Using VASP, the band gap and maximum zone-centre phonon frequency without LO shift of 7 crystals of space group P-4m2 that contain nitrogen were calculated with r2SCAN. The results are tabulated below. Calculations of this kind do not establish that every one of these crystals can be made. Some of them exist only on paper.

| crystal | band gap (eV) | max. phonon at Γ, no LO shift (cm⁻¹) |
|---|---|---|
| ScAl5N6 | 3.1 | 855.9 |
| ScIn5N6 | 0.4 | 629.0 |
| Ga2AsN | 0.0 | 469.1 |
| ScAl2Ga3N6 | 2.8 | 795.9 |
| AlGaIn2N4 | 1.1 | 699.0 |
| ScGa5N6 | 2.2 | 740.6 |
| AlInSbN | 0.0 | 568.8 |

The band gap decreases steadily down the group in the series ScAl5N6 3.1 eV, ScGa5N6 2.2 eV, ScIn5N6 0.4 eV, in which only one element is varied. In general, the band gap is larger where the maximum zone-centre phonon frequency without LO shift is higher. Among the listed crystals, 4 contain scandium. Their mean band gap is 2.1 eV, compared with 0.4 eV for the rest.